# Calculated distance to the site's neighbours and substitution energy of aluminium-doped crystals

Calculated values of the distance to the site's neighbours and substitution energy are reported here for 8 aluminium-doped crystals. All calculations were carried out in VASP at the r2SCAN level.

```
crystal   crystal structure                             defect  mean distance to neighbours (Å)  substitution energy (eV)
NiF2                 rutile         Al-doped, cell of 24 atoms                             1.82                     -3.55
PbO2               P4_2/mnm         Al-doped, cell of 24 atoms                             1.96                     -3.25
WSnO5                    C2         Al-doped, cell of 28 atoms                             1.94                     -1.72
Cr2CdS4              spinel         Al-doped, cell of 28 atoms                             2.30                     -0.49
Ga5InP6                P3m1         Al-doped, cell of 36 atoms                             2.37                     -0.48
SiTe2                     –  Al-doped, sheet, cell of 24 atoms                             2.63                     -0.45
Ge                     Ia-3         Al-doped, cell of 32 atoms                             2.49                      0.01
GaIn3Br3              Pm-3m         Al-doped, cell of 28 atoms                             2.97                      0.34
```

A tendency is seen for the distance to the site's neighbours to rise with the substitution energy: a higher substitution energy mostly goes with a larger distance to the site's neighbours. This tendency is not followed by Al-doped WSnO5 and Al-doped PbO2. Although Al-doped WSnO5 has the higher substitution energy (-1.72 eV, compared with -3.25 eV for Al-doped PbO2), its distance to the site's neighbours of 1.94 Å is smaller than the 1.96 Å of Al-doped PbO2. Of all entries, Al-doped GaIn3Br3 has the largest distance to the site's neighbours, at 2.97 Å, while Al-doped NiF2 has the smallest, at 1.82 Å.

The energies listed are those of neutral defects, with the atoms added or removed taken from or given to the pure elements.